For 12 films with (10-10) faces I calculated surface energy and mean nearest-neighbour distance with PET-OMat-S. The runs were done in UPET, and the results are in the table.

| crystal | crystal structure | film | surface energy (J/m²) | mean nearest-neighbour distance (Å) |
|---|---|---|---|---|
| Y2In(10-10) | P6_3/mmc | 18.5 Å | 1.007 | 3.18 |
| YMg2(10-10) | P6_3/mmc | 5.2 Å | 0.826 | 3.08 |
| CaAs(10-10) | P-62m | 11.3 Å | 0.807 | 2.80 |
| CaGa2(10-10) | P6_3/mmc | 3.9 Å | 0.877 | 2.72 |
| TaCr2(10-10) | P6_3/mmc | 4.2 Å | 3.142 | 2.45 |
| FeNi(10-10) | R-3m | 5.1 Å | 2.314 | 2.44 |
| AlNi(10-10) | R-3m | 5.5 Å | 1.552 | 2.41 |
| FeCo8Ni3(10-10) | P-31m | 7.4 Å | 2.515 | 2.40 |
| ZnSe(10-10) | P6_3mc | 6.9 Å | 0.356 | 2.39 |
| NiS(10-10) | NiAs type | 11.8 Å | 0.446 | 2.34 |
| ZrHfC2(10-10) | R-3m | 5.7 Å | 3.399 | 2.13 |
| Ce2ZrO6(10-10) | P-3m1 | 6.5 Å | 1.117 | 2.12 |

Mean nearest-neighbour distance ranges from 2.12 Å for Ce2ZrO6(10-10) to 3.18 Å for Y2In(10-10). Surface energy and mean nearest-neighbour distance show no clear relation in this table.